Here we have 11 films that contain selenium. Their electron affinity and minimum direct gap were computed with HSE06@PBE, using GPAW. For the structures, we relied on a prior relaxation with LDA.

```
crystal          crystal structure    film  electron affinity (eV)  minimum direct gap (eV)
GaTlSe2(100)                I4/mcm   7.8 Å                     4.8                      1.5
Pb3TeSeS(11-20)               P3m1   6.4 Å                     3.9                      1.1
MgHgSe2(11-20)                P3m1   6.4 Å                     3.7                      2.6
Ag2Se(100)                    Cmcm   4.5 Å                     3.5                      2.8
ZnCdSe2(11-20)                 R3m   4.1 Å                     3.3                      3.0
MgZnSe2(11-20)                 R3m   6.1 Å                     3.1                      3.3
PbSe(110)                rock salt   4.4 Å                     3.0                      2.3
Zn2SeS(11-20)                 P3m1   3.8 Å                     2.8                      4.0
Zn4SeS3(11-20)                P3m1   3.8 Å                     2.8                      4.2
Zn2TeSe(11-20)                P3m1   4.1 Å                     2.7                      3.7
K2Se(111)             antifluorite  12.9 Å                     1.1                      3.0
```

There is a clear tendency in the table for a larger minimum direct gap to come with a smaller electron affinity. Look at Zn2SeS(11-20) and K2Se(111) to see that the rule is not strict: Zn2SeS(11-20) has a larger minimum direct gap (4.0 eV against 3.0 eV), but a larger electron affinity (2.8 eV against 1.1 eV). A further counterexample: Ag2Se(100) has a larger minimum direct gap than PbSe(110), 2.8 eV compared with 2.3 eV, and still its electron affinity (3.5 eV) is larger than that of PbSe(110) (3.0 eV).